Calculated outward shift of the neighbours, maximum shift of a host atom and defect formation energy of point defects in crystals that contain tantalum

We calculated the outward shift of the neighbours, maximum shift of a host atom and defect formation energy of 8 point defects in crystals that contain tantalum with PBEsol in VASP 6.6.1, and the table summarizes the results.

\begin{tabular}{lrrrrr}
\hline
crystal & crystal structure & defect & mean outward shift of neighbours (Å) & max. shift of a host atom (Å) & defect formation energy (eV) \\
\hline
Ta2CoO6 & P4\_2/mnm & O vacancy (site 1 of 2), cell of 35 atoms & 0.14 & 0.368 & 4.7 \\
LiTaO3 & R3c & O vacancy, cell of 39 atoms & 0.02 & 0.113 & 6.6 \\
TaWMoSi6 & Cm & Ta-on-Si antisite (next to 3 Mo, 5 Si and 2 Ta), cell of 27 atoms & 0.05 & 0.081 & 2.3 \\
TaVN2 & P-6 & Ta-on-V antisite (site 1 of 3), cell of 36 atoms & 0.04 & 0.049 & -0.3 \\
TaNbAl6 & C2/m & Ta-on-Al antisite (next to 8 Al, 3 Nb and 1 Ta), cell of 24 atoms & 0.00 & 0.048 & 1.8 \\
ZrTaC2 & P4/mmm & Zr vacancy, cell of 31 atoms & 0.02 & 0.045 & 7.0 \\
YTaW4 & F-43m & Y vacancy, cell of 23 atoms & -0.04 & 0.040 & 5.5 \\
TaMoN2 & P-3m1 & Ta-on-Mo antisite, cell of 36 atoms & 0.00 & 0.034 & -1.2 \\
\hline
\end{tabular}

The maximum shift of a host atom and the outward shift of the neighbours tend to go together in this table: a larger maximum shift of a host atom usually comes with a larger outward shift of the neighbours. The O vacancy in LiTaO3 and the Ta-on-V antisite in TaVN2 go against this trend. The O vacancy in LiTaO3 has the larger maximum shift of a host atom of the two (0.113 Å against 0.049 Å), yet its outward shift of the neighbours (0.02 Å) is smaller than that of the Ta-on-V antisite in TaVN2 (0.04 Å). For the defects, two points apply: they are neutral, and their energies are for atoms exchanged with the pure elements.